The table below lists the shear modulus and volume per atom of 15 crystals of space group P2_1/c. I calculated all values with PBE in the unnamed plane-wave code.

```
crystal    shear modulus (GPa)  volume per atom (Å³)
RbPH2O4                     10                14.183
HfSe2O6                     18                16.901
ScAl2GaO6                   42                10.126
Al9Ru2                      48                16.501
La2NiSnO6                   56                13.273
YScAl2O6                    60                11.544
Y2Si2O7                     63                13.197
TiO2                        78                 9.970
ZrO2                        86                12.020
ZnSiN2                      87                11.132
IrWO4                       88                11.299
VO2                         98                 9.341
GeSnO4                      99                11.105
HfGeO4                     105                11.251
SiGeO4                     157                 8.863
```

I see a general tendency for the volume per atom to be smaller when the shear modulus is higher. It is a tendency, not a law. The rule does not hold for ZrO2 compared with ScAl2GaO6. Its shear modulus is higher (86 GPa versus 42 GPa), but its volume per atom is larger (12.020 Å³ versus 10.126 Å³).

I found another exception in HfGeO4 and TiO2. Although HfGeO4 has the higher shear modulus of the two, 105 GPa versus 78 GPa, its volume per atom is larger: 11.251 Å³ against 9.970 Å³ for TiO2. SiGeO4 has the highest shear modulus here (157 GPa), while RbPH2O4 sits at the other end with 10 GPa.